# Crystals that contain bismuth: mean nearest-neighbour distance, elastic constant C11 and elastic constant C33

This page collects calculated mean nearest-neighbour distance, elastic constant C11 and elastic constant C33 for 9 crystals that contain bismuth. The calculations used PET-OMat-S in UPET.

```
crystal     structure  mean nearest-neighbour distance (Å)  C11 (GPa)  C33 (GPa)
YFeBi2O6           R3                               2.1372        167      120.5
FeNi2Bi3S8       R-3m                               2.3676         89      105.1
Al3BiSb2        I-4m2                               2.7195         85       69.2
CuBiTe2          P3m1                               2.7317         41       67.0
Mg4PbBi2P2     P4/mmm                               2.7365         51       52.7
Au5Bi             R32                               2.9307        127      148.6
PtBi4          P4/nbm                               2.9731        107       75.9
Na2LaBiSb      P4/nmm                               3.0578         43       51.0
KMgBi          P4/nmm                               3.2577         43       27.9
```

A higher elastic constant C11 mostly goes with a higher elastic constant C33 here. An example against the trend: Na2LaBiSb has an elastic constant C11 of 43 GPa, CuBiTe2 one of 41 GPa. The elastic constant C33 of Na2LaBiSb is 51.0 GPa, which is lower than 67.0 GPa for CuBiTe2. The elastic constant C33 ranges from 27.9 GPa for KMgBi to 148.6 GPa for Au5Bi.